The data cover 12 films that contain oxygen. For each one the table gives the minimum direct gap, mean nearest-neighbour distance and ionisation energy. We calculated them with r2SCAN, using the unnamed code.

```
crystal,crystal structure,film,minimum direct gap (eV),mean nearest-neighbour distance (Å),ionisation energy (eV)
Sr3SiO(001),Pnma,14.1 Å,0.262,2.645,1.802
SrCa4O5(010),C2/m,6.8 Å,2.603,2.246,3.667
Sr2SnO4(110),Cmce,13.0 Å,2.996,2.140,5.455
SrHfO3(001),Pnma,5.7 Å,3.722,2.073,5.465
ZrTiO4(001),P2/c,5.1 Å,3.479,1.894,6.413
BaSb2O6(11-20),P-31m,5.4 Å,3.267,1.979,6.460
SrCaTi2O6(100),I-42m,10.8 Å,3.014,1.977,6.516
Al2O3(11-20),R3m,4.5 Å,3.840,1.762,6.652
LaTaO4(100),I-4m2,4.0 Å,5.018,1.969,6.832
WPbO4(001),I4_1/a,9.0 Å,3.698,1.913,7.319
BeO(101),P4_2/mnm,7.0 Å,6.156,1.544,7.485
ScZrTaO6(100),P4_2nm,9.6 Å,4.065,1.955,8.012
```

The largest minimum direct gap belongs to BeO(101) (6.156 eV). The smallest minimum direct gap belongs to Sr3SiO(001) (0.262 eV). As a rule of thumb, a larger minimum direct gap comes with a higher ionisation energy in this table. Some crystals do not follow it. Compare SrHfO3(001) and SrCaTi2O6(100). SrHfO3(001) has the larger minimum direct gap, 3.722 eV against 3.014 eV. But its ionisation energy is lower, 5.465 eV against 6.516 eV. This also happens for Al2O3(11-20) and WPbO4(001). Al2O3(11-20) has a larger minimum direct gap than WPbO4(001) (3.840 eV vs. 3.698 eV). Its ionisation energy is still lower than that of WPbO4(001) (6.652 eV vs. 7.319 eV). Of the crystals listed, 5 contain strontium. On average their minimum direct gap is 2.519 eV. The other crystals average 4.218 eV.